Crystals that contain yttrium compared by Debye temperature, mean nearest-neighbour distance and elastic constant C44

For 8 crystals that contain yttrium we calculated Debye temperature, mean nearest-neighbour distance and elastic constant C44 with PET-MAD-S 1.6, using UPET, and collected the results in the table.

```
crystal     structure  elastic Debye temperature (K)  mean nearest-neighbour distance (Å)  C44 (GPa)
Y3Ag3SiPb2      P-62m                            261                               2.8648       51.0
YZn         CsCl type                            285                               3.0902       38.5
YZrHCl            R3m                            348                               2.4383       37.2
YAs         rock salt                            350                               2.9102       40.1
Y3MgN           Pm-3m                            400                               2.6359       57.7
YSc2P3         P4/mmm                            519                               2.6826       56.7
YB2            P6/mmm                            722                               2.1802      124.8
Y2Sc5N7          R-3m                            783                               2.2897      149.3
```

No crystal here exceeds the mean nearest-neighbour distance of YZn, which is 3.0902 Å, and none falls below that of YB2, which is 2.1802 Å. The Debye temperature and the mean nearest-neighbour distance tend to move in opposite directions: a higher Debye temperature usually comes with a smaller mean nearest-neighbour distance. An exception appears with YSc2P3 (Debye temperature 519 K, mean nearest-neighbour distance 2.6826 Å) and YZrHCl (Debye temperature 348 K, mean nearest-neighbour distance 2.4383 Å): the crystal with the higher Debye temperature, YSc2P3, has the larger mean nearest-neighbour distance.